For 10 crystals that contain sulfur, the volume per atom, density of states near the Fermi level, band gap and formation energy come from calculations with PBE in VASP 6.6.1. The table collects them.

```
crystal,structure,volume per atom (Å³),DOS within 0.2 eV of the Fermi level (states/eV per atom),band gap (eV),formation energy (eV/atom)
Fe2TeS,P-6m2,16.7,1.099,0.0,0.02
SiSnS4,F-43m,49.7,1.036,0.0,0.15
NaS,CsCl type,19.7,0.935,0.0,-0.45
Ag3SeS2,P4/mmm,18.6,0.607,0.0,0.30
Ga2AgS4,I4/mmm,22.5,0.599,0.0,0.11
TiTaS2,Imm2,15.2,0.570,0.0,-1.12
ZrMoCS,P-6m2,14.2,0.504,0.0,-0.81
In2Ni3S2,R-3m,16.6,0.493,0.0,-0.42
MgCo2Sn2S2,C2/m,17.7,0.483,0.0,-0.24
BeGa2P2S,P-6m2,19.5,0.163,0.0,-0.02
```

As a tendency, the formation energy is higher in crystals whose volume per atom is larger. An exception to the trend: NaS has a larger volume per atom than Fe2TeS (19.7 Å³ against 16.7 Å³), but a lower formation energy (-0.45 eV/atom against 0.02 eV/atom). Likewise, Ga2AgS4 and Ag3SeS2 run against the tendency. For Ga2AgS4, the volume per atom is 22.5 Å³ and the formation energy is 0.11 eV/atom. For Ag3SeS2, the values are 18.6 Å³ and 0.30 eV/atom. So Ga2AgS4 has the larger volume per atom but the lower formation energy. The volume per atom is largest for SiSnS4 (49.7 Å³) and smallest for ZrMoCS (14.2 Å³).